This table holds calculated values of the effective hole mass and effective electron mass for 10 sheets that contain tin. The calculations were done in GPAW 26.7.0 at the PBE level. Before these calculations, the structures were relaxed with a different method, PBEsol.

| crystal | hole mass (mₑ) | electron mass (mₑ) |
|---|---|---|
| Ge5SnTe3Se3 | 0.15 | 0.112 |
| PtSnS4 | 0.49 | 0.539 |
| Hf2SnS5O | 0.34 | 0.394 |
| Ge5SnSe3O3 | 0.73 | 1.413 |
| Hf2SnS3O3 | 0.37 | 1.142 |
| Hf2SnS6 | 0.37 | 0.453 |
| Hf2TiSnS8 | 0.34 | 0.361 |
| ZrPtSn2Se4S4 | 0.42 | 0.402 |
| Ge2Sn2Se5S3 | 0.35 | 0.381 |
| PtSnSe2S2 | 0.38 | 0.503 |

- Crystals with a larger effective electron mass mostly have a larger effective hole mass as well, although this is a tendency rather than a strict rule.
- Not every pair follows this. Although Hf2SnS3O3 has a larger effective electron mass than ZrPtSn2Se4S4 (1.142 mₑ against 0.402 mₑ), its effective hole mass is smaller (0.37 mₑ against 0.42 mₑ).
- Among these crystals, Ge5SnSe3O3 has the largest effective electron mass, at 1.413 mₑ, and Ge5SnTe3Se3 the smallest effective electron mass, at 0.112 mₑ.
- Averaged over the 3 crystals that contain oxygen, the effective electron mass is 0.983 mₑ, compared with 0.393 mₑ for the remaining crystals.